The data cover 15 crystals of three elements. Their minimum direct gap, mean nearest-neighbour distance and formation energy were computed in SIESTA 5.4.2 at the vdW-DF-C09 level. The mean atomic mass follows directly from the formula of each crystal.

```
crystal	minimum direct gap (eV)	mean nearest-neighbour distance (Å)	mean atomic mass (u)	formation energy (eV/atom)
MgZn2O3 (Cm)	1.571	1.9739	33.8	-2.05
MgHgO2 (R-3m)	2.195	2.0261	64.2	-1.75
GaBP2 (R3m)	1.198	2.0870	35.6	-0.16
TiNF (half-Heusler)	2.317	2.1166	27.0	-2.26
NaGaO2 (R-3m)	3.246	2.1211	31.2	-2.04
SrHfO3 (P4/mbm)	3.765	2.1777	62.8	-3.80
SrHfO3 (cubic perovskite)	3.960	2.2228	62.8	-3.67
MgTiSe3 (P4mm)	0.532	2.4667	61.8	-0.83
Mg3TeSe2 (I-4m2)	2.215	2.6356	59.7	-1.12
Cd3TeSe2 (I-4m2)	0.480	2.6827	103.8	-0.44
BaAg2S2 (P-3m1)	0.976	2.7237	83.4	-1.11
InSb3Se6 (R3m)	0.243	2.8280	95.4	-0.36
CsScSe2 (R-3m)	1.954	2.9205	84.0	-1.81
CsYSe2 (R-3m)	2.461	3.0343	94.9	-1.96
Pb3Te2Se (P-3m1)	0.670	3.1644	159.3	-0.47
```

- The formation energy ranges from -3.80 eV/atom for SrHfO3 (P4/mbm) to -0.16 eV/atom for GaBP2.
- In most cases, the crystal with the larger minimum direct gap has the lower formation energy. Some pairs break this pattern.
- GaBP2 and MgTiSe3 go against this tendency. GaBP2 has the larger minimum direct gap of the two (1.198 eV against 0.532 eV). Yet its formation energy is higher (-0.16 eV/atom against -0.83 eV/atom).
- Split the table by whether the crystals contain oxygen. The 5 that do have a mean formation energy of -2.66 eV/atom. The others average -1.05 eV/atom.